## Overview of formation energy, lattice parameter c, density and mean nearest-neighbour distance in crystals of space group P4mm that contain chlorine

The values below are formation energy, lattice parameter c, density and mean nearest-neighbour distance of 9 crystals of space group P4mm that contain chlorine, computed with PET-OMat-S as implemented in UPET.

| crystal | formation energy (eV/atom) | c (Å) | density (g/cm³) | mean nearest-neighbour distance (Å) |
|---|---|---|---|---|
| K2In2IBr2Cl | -1.2537 | 8.522 | 3.6 | 3.267 |
| Cs2KLiCl4 | -2.0302 | 11.040 | 2.6 | 2.881 |
| In2Ag2IBr2Cl | -0.5761 | 9.860 | 4.2 | 2.896 |
| Cs2Sn2Br3Cl3 | -1.4904 | 11.581 | 3.6 | 3.067 |
| InTlBrCl | -0.9360 | 8.021 | 5.7 | 3.269 |
| CsRbICl | -1.8417 | 7.768 | 3.1 | 3.448 |
| CsTlICl | -1.4395 | 7.808 | 4.3 | 3.271 |
| In2Tl2IBr2Cl | -0.8344 | 8.451 | 5.6 | 3.272 |
| Cs2Li2Br3Cl | -1.8515 | 9.946 | 3.4 | 2.797 |

The lattice parameter c ranges from 7.768 Å for CsRbICl to 11.581 Å for Cs2Sn2Br3Cl3. Where the lattice parameter c is larger, the mean nearest-neighbour distance is usually smaller. Cs2Sn2Br3Cl3 has a larger lattice parameter c than Cs2Li2Br3Cl (11.581 Å against 9.946 Å), yet its mean nearest-neighbour distance is larger: 3.067 Å against 2.797 Å.